### Table of band gaps for a set of crystals that contain oxygen

Using Quantum ESPRESSO 7.5 with r2SCAN, we computed the band gaps for a set of 10 crystals that contain oxygen, listed in the table that follows. Before these calculations, all structures had been relaxed with PBE. The mean atomic mass listed for each crystal is fixed by its formula and is not an outcome of the calculations.

```
crystal             mean atomic mass (u)  band gap (eV)
CuAg7O4 (R-3m)                        74          0.165
HfO2 (fluorite)                       70          3.914
BaSrTi2O6 (I4mm)                      42          2.343
Sr2ZrTiO6 (Amm2)                      41          3.390
ZrHfTiSiO8 (I-4m2)                    39          4.154
ZrHfSi2O8 (Cmm2)                      38          3.338
MgZn3O4 (Cm)                          36          1.760
ZrTiO4 (Cmmm)                         34          2.564
CuO2 (Fd-3m)                          32          0.000
ZnAl4CdO8 (F-43m)                     30          3.616
```

In this table, the band gap and the mean atomic mass show no clear relation to each other. Of all the crystals, 3 contain hafnium. Their mean band gap is 3.802 eV, against 1.977 eV for the remaining ones. At the top of the range, the band gap of ZrHfTiSiO8 is largest, at 4.154 eV. At the bottom sits CuO2, with 0.000 eV.